Calculated elastic constant C11 and longitudinal speed of sound of crystals of three elements

The table lists the elastic constant C11 and longitudinal speed of sound of 6 crystals of three elements, calculated with PBE+rVV10L in VASP 6.6.1.

| crystal | C11 (GPa) | longitudinal speed of sound (km/s) |
|---|---|---|
| SiCO4 (F-43m) | 234.3 | 11.3 |
| Sc3GaC (Pm-3m) | 237.9 | 7.4 |
| Sc3GaSi (Pm-3m) | 173.8 | 6.0 |
| Sc3GaGe (Pm-3m) | 173.5 | 5.5 |
| Ga2AsP (P-4m2) | 141.7 | 5.4 |
| Zn2TeSe (P3m1) | 84.0 | 3.9 |

With 237.9 GPa, Sc3GaC has the highest elastic constant C11 of all, while the elastic constant C11 of Zn2TeSe, 84.0 GPa, is the lowest in the table. In most cases, where the elastic constant C11 is higher, the longitudinal speed of sound is higher too. Sc3GaC and SiCO4 go against this tendency: Sc3GaC has the higher elastic constant C11 of the two (237.9 GPa against 234.3 GPa), yet its longitudinal speed of sound, 7.4 km/s, is lower than that of SiCO4, 11.3 km/s. Similar elastic constants C11, 234.3 GPa and 237.9 GPa, go with clearly different longitudinal speeds of sound in SiCO4 and Sc3GaC: 11.3 km/s and 7.4 km/s.